Listed here are 17 crystals of space group P-3m1 with their mean nearest-neighbour distance, density and formation energy, calculated with r2SCAN in GPAW 26.7.0. The mean atomic mass needs no calculation. It follows from the formula.

| crystal | mean nearest-neighbour distance (Å) | density (g/cm³) | formation energy (eV/atom) | mean atomic mass (u) |
|---|---|---|---|---|
| HgPb2Te3 | 3.171 | 8.485 | −0.33 | 166 |
| CsAu3Te2 | 2.844 | 7.574 | −0.46 | 163 |
| In6Au2Sn | 2.877 | 8.646 | −0.20 | 134 |
| Ag5AuSn6 | 2.827 | 8.690 | 0.05 | 121 |
| GeSn | 2.622 | 5.497 | 0.03 | 96 |
| Sn2PbS3 | 2.918 | 5.951 | −0.50 | 90 |
| In4Cu7Pd | 2.628 | 9.329 | −0.07 | 84 |
| TiNb3Al2Ru6 | 2.663 | 9.241 | −0.68 | 82 |
| Cd3P2 | 2.679 | 6.197 | −0.06 | 80 |
| Cu2Rh | 2.552 | 10.123 | 0.03 | 77 |
| HfTiTaN3 | 2.187 | 11.694 | −1.58 | 75 |
| TaNb2CN2 | 2.184 | 10.330 | −0.96 | 68 |
| Ti4Mo2CN | 2.287 | 6.378 | −0.67 | 51 |
| AlGaIn2O4 | 2.043 | 6.612 | −2.00 | 49 |
| Nb2CrCN2 | 2.139 | 7.402 | −0.89 | 46 |
| CsLi3S2 | 2.505 | 1.842 | −1.17 | 36 |
| Ti5NbN6 | 2.125 | 5.924 | −1.79 | 35 |

Where the mean atomic mass is higher, the formation energy is usually higher too. Compare CsAu3Te2 and Cu2Rh. The mean atomic mass is 163 u for CsAu3Te2 and 77 u for Cu2Rh. The formation energy of CsAu3Te2, −0.46 eV/atom, is nevertheless lower than that of Cu2Rh, 0.03 eV/atom. The 5 crystals that contain nitrogen have a mean formation energy of −1.18 eV/atom. The others have a mean of −0.45 eV/atom. The formation energy is highest for Ag5AuSn6 and lowest for AlGaIn2O4.